Crystals of three elements: effective hole mass, effective electron mass and band gap

The workflow computed effective hole mass, effective electron mass and band gap for 8 crystals of three elements. It used LDA+SOC as the method and GPAW as the program. The results are collected in the following table. Structure relaxation was done in a separate step with r2SCAN. The column for mean atomic mass does not come from the calculations. It is derived from the formula of each crystal.

\begin{tabular}{lrrrrr}
\hline
crystal & structure & hole mass (mₑ) & electron mass (mₑ) & mean atomic mass (u) & band gap (eV) \\
\hline
CsGeI3 & R3m & 0.170 & 0.238 & 117 & 0.78 \\
KGeI3 & R3m & 0.248 & 0.260 & 98 & 0.90 \\
Al2TeSe4 & I4/m & 1.030 & 0.625 & 71 & 1.26 \\
KSnP & P6\_3mc & 0.373 & 0.127 & 63 & 0.66 \\
Ga2AsP & Pmn2\_1 & 0.128 & 0.059 & 61 & 0.86 \\
Na3BSe3 & C2/c & 1.421 & 1.317 & 45 & 1.92 \\
InBN2 & P-4m2 & 0.314 & 0.166 & 38 & 0.82 \\
Na3BS3 & C2/c & 1.780 & 1.388 & 25 & 2.38 \\
\hline
\end{tabular}

Sorting by effective electron mass gives a rough picture of the band gap. Crystals with a larger effective electron mass mostly also have a larger band gap. Compare CsGeI3 with Ga2AsP. The effective electron mass is 0.238 mₑ for CsGeI3 and 0.059 mₑ for Ga2AsP, so it is larger for CsGeI3. The band gap is 0.78 eV for CsGeI3 and 0.86 eV for Ga2AsP, which is smaller for CsGeI3. Of the crystals in the table, 3 contain boron. Their mean effective electron mass is 0.957 mₑ. For the rest the mean is 0.262 mₑ.